The table below lists the band gaps of 16 crystals that contain gallium, calculated at the HSE06+D3(BJ) level with the unnamed code. Relaxed structures from PBEsol served as the starting point for these calculations. Mean atomic masses are taken from the formulae rather than from the calculations.

```json
[
  {"crystal": "GaIn3Sb3N", "structure": "Pmm2", "mean atomic mass (u)": 99.2, "band gap (eV)": 0.00},
  {"crystal": "Ga5SbAs2P2", "structure": "Imm2", "mean atomic mass (u)": 68.2, "band gap (eV)": 1.29},
  {"crystal": "AlGa2SbP2", "structure": "Imm2", "mean atomic mass (u)": 58.4, "band gap (eV)": 1.46},
  {"crystal": "Ga3In2AsN4", "structure": "P1", "mean atomic mass (u)": 57.0, "band gap (eV)": 1.21},
  {"crystal": "GaInN2", "structure": "P3m1", "mean atomic mass (u)": 53.1, "band gap (eV)": 1.31},
  {"crystal": "Ga3In2N5", "structure": "C2", "mean atomic mass (u)": 50.9, "band gap (eV)": 1.79},
  {"crystal": "Al2GaIn2P5", "structure": "R3m", "mean atomic mass (u)": 50.8, "band gap (eV)": 1.94},
  {"crystal": "Zn2GaCuS4", "structure": "I-42m", "mean atomic mass (u)": 49.0, "band gap (eV)": 2.67},
  {"crystal": "Ga3InN4", "structure": "C2/m", "mean atomic mass (u)": 47.5, "band gap (eV)": 2.01},
  {"crystal": "Y2ScGaN4", "structure": "R3m", "mean atomic mass (u)": 43.6, "band gap (eV)": 1.53},
  {"crystal": "LuAl2GaO6", "structure": "Cm", "mean atomic mass (u)": 39.5, "band gap (eV)": 4.94},
  {"crystal": "Sc3Ga2InN6", "structure": "Cm", "mean atomic mass (u)": 39.4, "band gap (eV)": 2.56},
  {"crystal": "GdAl2GaO6", "structure": "Cm", "mean atomic mass (u)": 37.7, "band gap (eV)": 4.72},
  {"crystal": "Ga2O3", "structure": "C2/m", "mean atomic mass (u)": 37.5, "band gap (eV)": 4.12},
  {"crystal": "GaAlN2", "structure": "P3m1", "mean atomic mass (u)": 31.2, "band gap (eV)": 4.07},
  {"crystal": "ScAl2GaO6", "structure": "Cm", "mean atomic mass (u)": 26.5, "band gap (eV)": 5.68}
]
```

- Of the crystals listed, ScAl2GaO6 has the largest band gap (5.68 eV) and GaIn3Sb3N the smallest (0.00 eV).
- A larger band gap tends to go with a lower mean atomic mass, although not in every case.
- Compare LuAl2GaO6 with GaAlN2: band gap 4.94 eV against 4.07 eV, mean atomic mass 39.5 u against 31.2 u. Here the larger band gap comes with a higher mean atomic mass, contrary to the tendency.
- The 4 crystals that contain oxygen have a mean band gap of 4.87 eV, against 1.82 eV for the remainder.